### Formation energy, density and volume per atom of crystals that contain titanium: calculated values

Listed below are 16 crystals that contain titanium with their formation energy, density and volume per atom. These are calculated values, obtained with PET-OMat-S in UPET 0.3.1. The mean atomic mass is simply derived from the formula and is not a calculated result.

```
crystal      structure  formation energy (eV/atom)  density (g/cm³)  volume per atom (Å³)  mean atomic mass (u)
MgTi              R-3m                      0.1994              3.1                  19.1                    36
Ti5TaC6           C2/m                     −0.8771              6.6                  10.4                    41
Zr2TiN3           P2/m                     −1.7561              6.6                  11.4                    45
HfTi3Nb2N6      P4/mmm                     −1.4876              7.8                  10.5                    49
TiVSi2Ge2         F222                     −0.3692              5.7                  14.5                    50
TiTaVC3           I4mm                     −0.6681              8.5                  10.2                    53
Ti3Ga           I4/mmm                     −0.3162              5.4                  16.4                    53
Hf3Ti4N7          Immm                     −1.7834              9.2                  10.6                    59
Zr3TiAl3Ga          Pm                     −0.4376              5.3                  18.5                    59
TiNb3Mo2C3        P3m1                     −0.4257              7.6                  13.5                    62
TiInFeCo         F-43m                     −0.1699              8.3                  13.9                    69
TiTaWC3           C2/c                     −0.5099             11.7                  10.6                    75
TiSn         NiAs type                     −0.1317              6.2                  22.2                    83
TiV2W          Heusler                     −0.0027              9.3                  14.9                    83
Ti2Ta2Cu5Ag       P4mm                      0.0337              9.9                  14.8                    88
TiTa3C2           P3m1                     −0.6381             12.4                  13.8                   102
```

The largest volume per atom belongs to TiSn (22.2 Å³), and the smallest volume per atom to TiTaVC3 (10.2 Å³). Crystals with a higher formation energy tend, on the whole, to have a larger volume per atom as well.

This does not hold for TiInFeCo and Zr3TiAl3Ga. The formation energy of TiInFeCo is higher, at −0.1699 eV/atom against −0.4376 eV/atom, but its volume per atom is smaller, at 13.9 Å³ against 18.5 Å³. Likewise, TiTaVC3 has a higher formation energy than Hf3Ti4N7, at −0.6681 eV/atom against −1.7834 eV/atom, but a smaller volume per atom, at 10.2 Å³ against 10.6 Å³. The 3 crystals that contain nitrogen have a mean volume per atom of 10.8 Å³, the others one of 14.8 Å³.